Below are 6 films that contain caesium. For each one, GPAW calculations at the r2SCAN level give the electron affinity, ionisation energy and band gap shown. You start from structures that were already relaxed with PBEsol.

| crystal | crystal structure | film | electron affinity (eV) | ionisation energy (eV) | band gap (eV) |
|---|---|---|---|---|---|
| CsKH2(001) | – | 11 Å, Cs at the surface | 0.344 | 2.06 | 1.71 |
| CsCl(110) | CsCl type | 11.5 Å | 0.454 | 5.71 | 5.26 |
| CsI(001) | rock salt | 15.3 Å | 1.091 | 5.71 | 4.62 |
| Cs2Ga2Br3Cl3(110) | Fmm2 | 7.5 Å | 2.850 | 5.91 | 3.06 |
| Cs2HfCl6(110) | Fm-3m | 10.9 Å | 2.956 | 7.49 | 4.54 |
| Cs2PdF6(110) | Fm-3m | 12.6 Å | 5.012 | 7.57 | 2.56 |

- The electron affinity and the band gap show no clear relation in this table.
- The band gap ranges from 1.71 eV for CsKH2(001) up to 5.26 eV for CsCl(110).
- Averaged over the 3 crystals that contain chlorine, the band gap comes to 4.29 eV. The other crystals give a mean of 2.96 eV.